# Calculated transverse speed of sound, shear modulus and density for crystals that contain niobium

For 10 crystals that contain niobium, transverse speed of sound, shear modulus and density were calculated with PET-OMAD-S using UPET 0.3.1. The results are given below. Unlike the other quantities, the mean atomic mass requires no calculation of the crystal. It is fixed by the formula.

| crystal | structure | transverse speed of sound (km/s) | shear modulus (GPa) | mean atomic mass (u) | density (g/cm³) |
|---|---|---|---|---|---|
| TaNb3V2N6 | P-62m | 4.8 | 204 | 54 | 8.973 |
| NbPbO3 | cubic perovskite | 2.6 | 57 | 70 | 8.736 |
| TaNbN2 | Pc | 4.1 | 194 | 75 | 11.744 |
| Nb4W5 | P-3m1 | 2.3 | 75 | 143 | 14.474 |
| NbCu3S4 | P-43m | 2.4 | 26 | 51 | 4.285 |
| HfNbWC3 | P3m1 | 3.6 | 160 | 82 | 12.248 |
| TaNb3Ru4Sb4 | P-43m | 2.5 | 61 | 113 | 9.774 |
| HfNbC2 | I4_1/amd | 3.8 | 156 | 74 | 10.604 |
| NbW4 | I4/mmm | 2.5 | 103 | 166 | 17.146 |
| NbGaTe2 | P-3m1 | 1.5 | 16 | 104 | 7.159 |

On the whole, transverse speed of sound follows shear modulus. Entries with a higher shear modulus mostly show a higher transverse speed of sound. Compare Nb4W5 (shear modulus 75 GPa, transverse speed of sound 2.3 km/s) with NbPbO3 (shear modulus 57 GPa, transverse speed of sound 2.6 km/s). Here the crystal with the higher shear modulus has the lower transverse speed of sound. Averaged over the 3 crystals that contain tantalum, the transverse speed of sound is 3.8 km/s. Averaged over the rest, it is 2.7 km/s.